Table of mean nearest-neighbour distance and density, crystals that contain cobalt

All values below are calculated results, not measurements: mean nearest-neighbour distance and density of 16 crystals that contain cobalt, obtained with LDA using CP2K 2026.2.

| crystal | structure | mean nearest-neighbour distance (Å) | density (g/cm³) |
|---|---|---|---|
| CoO | rock salt | 2.0640 | 7.075 |
| KCoF3 | cubic perovskite | 2.1427 | 4.153 |
| LaCo2B2 | I4/mmm | 2.1669 | 7.311 |
| Co3Ge2S2 | R-3m | 2.2225 | 7.088 |
| Co3Ni2Si10 | C2/m | 2.2701 | 5.175 |
| Co3NiSi8 | Cmmm | 2.2765 | 5.191 |
| CoNi3Si8 | C2/m | 2.2803 | 5.112 |
| Co4Si3Ge | R3 | 2.2906 | 7.680 |
| CoNi3Si4 | R3 | 2.3111 | 6.790 |
| TiCo6SiGe5 | P6mm | 2.3816 | 8.447 |
| CoSe | rock salt | 2.4089 | 8.191 |
| AlCo | CsCl type | 2.4147 | 6.581 |
| CoCu | WC type | 2.4362 | 9.530 |
| Al5CoCu | Cm | 2.4802 | 4.460 |
| Al4Co | I4/m | 2.6080 | 4.149 |
| CoCuSb6 | Pmn2_1 | 2.6083 | 7.734 |

The mean nearest-neighbour distance of CoCuSb6 is the largest in the set (2.6083 Å), and that of CoO is the smallest (2.0640 Å). I see no consistent connection between mean nearest-neighbour distance and density in these data.

The densities here are from LDA, which usually gives slightly too small volumes and therefore slightly too high densities.